# Table of gap between filled and empty levels, change in volume per atom and distance to the site's neighbours for point defects in crystals that contain oxygen

I calculated gap between filled and empty levels, change in volume per atom and distance to the site's neighbours for 8 point defects in crystals that contain oxygen with PBE, using VASP. The results are collected in the table below.

<table>
<tr><th>crystal</th><th>crystal structure</th><th>defect</th><th>gap between filled and empty levels (eV)</th><th>change in volume (%)</th><th>mean distance to neighbours (Å)</th></tr>
<tr><td>NaYC2O6</td><td>C2</td><td>Ga-doped, cell of 30 atoms</td><td>0.459</td><td>5.5</td><td>1.805</td></tr>
<tr><td>TiO2</td><td>P4_2/mnm</td><td>Cl-doped, cell of 24 atoms</td><td>0.000</td><td>5.4</td><td>2.405</td></tr>
<tr><td>SiGeO4</td><td>P2_1</td><td>Ga-doped, cell of 24 atoms</td><td>0.021</td><td>3.3</td><td>1.838</td></tr>
<tr><td>AlGaCu2O4</td><td>P-6m2</td><td>16.7% Cd</td><td>0.000</td><td>3.2</td><td>2.265</td></tr>
<tr><td>SnO2</td><td>rutile</td><td>6.25% F, +3% biaxial strain in the (001) plane</td><td>0.000</td><td>1.7</td><td>2.273</td></tr>
<tr><td>BaTiO3</td><td>R3m</td><td>Hf-doped, cell of 35 atoms</td><td>2.526</td><td>1.1</td><td>2.046</td></tr>
<tr><td>TaNO</td><td>P2_1/c</td><td>F-doped, cell of 24 atoms</td><td>0.000</td><td>0.6</td><td>2.203</td></tr>
<tr><td>CuAgO</td><td>Cmme</td><td>Ni-doped, cell of 24 atoms</td><td>0.076</td><td>-2.3</td><td>1.837</td></tr>
</table>

The distance to the site's neighbours and the gap between filled and empty levels tend to move in opposite directions: a larger distance to the site's neighbours usually comes with a smaller gap between filled and empty levels. Hf-doped BaTiO3 and Ni-doped CuAgO are an exception. Hf-doped BaTiO3 has the larger distance to the site's neighbours (2.046 Å against 1.837 Å). Yet its gap between filled and empty levels is larger, at 2.526 eV against 0.076 eV.